## Surface energy and mean nearest-neighbour distance of films with (100) faces

Here we have 16 films with (100) faces, and for each one the table lists the surface energy and mean nearest-neighbour distance, all calculated with PET-MAD-S 1.6 in UPET.

\begin{tabular}{lrrrr}
\hline
crystal & crystal structure & film & surface energy (J/m²) & mean nearest-neighbour distance (Å) \\
\hline
GaSb(100) & I-4m2 & 13.9 Å & 0.44 & 2.813 \\
BaClF(100) & P4/nmm & 6.5 Å & 0.55 & 2.736 \\
KLaTiO4(100) & P4/nmm & 3.8 Å & 0.78 & 2.062 \\
TiGe2(100) & Fddd & 5.1 Å & 1.10 & 2.422 \\
ZrPtGe2(100) & Pmn2\_1 & 4.1 Å & 1.24 & 2.607 \\
PdSn(100) & Pnma & 9.1 Å & 1.25 & 2.673 \\
TiO2(100) & P2\_1/c & 9.4 Å & 1.32 & 1.854 \\
TaPO5(100) & P4/nmm & 12.9 Å & 1.43 & 1.614 \\
TiVGe2(100) & Immm & 5.3 Å & 1.66 & 2.569 \\
Zr2Zn(100) & I4/mmm & 6.6 Å & 1.87 & 2.860 \\
Ta2Ga3(100) & P4/m & 22.1 Å & 1.97 & 2.648 \\
Ti2Mo3(100) & C2/m & 19.0 Å & 2.58 & 2.639 \\
TiMo(100) & Cmmm & 6.3 Å & 2.72 & 2.583 \\
HfSi(100) & Pnma & 6.8 Å & 2.76 & 2.531 \\
WMo(100) & C2/m & 8.9 Å & 3.25 & 2.659 \\
AlGa4N5(100) & I-4 & 7.1 Å & 3.71 & 1.841 \\
\hline
\end{tabular}

Nothing in the table has a surface energy above that of AlGa4N5(100), 3.71 J/m², or below that of GaSb(100), 0.44 J/m². Here the mean nearest-neighbour distance doesn't say much about the surface energy, and the two don't line up in any clear way. Now ZrPtGe2(100) and TiMo(100) are almost equal in mean nearest-neighbour distance, 2.607 Å and 2.583 Å, yet their surface energy differs clearly, 1.24 J/m² against 2.72 J/m². Split the table into the 3 crystals that contain molybdenum and the others, and the mean surface energy is 2.85 J/m² for the first group and 1.54 J/m² for the second.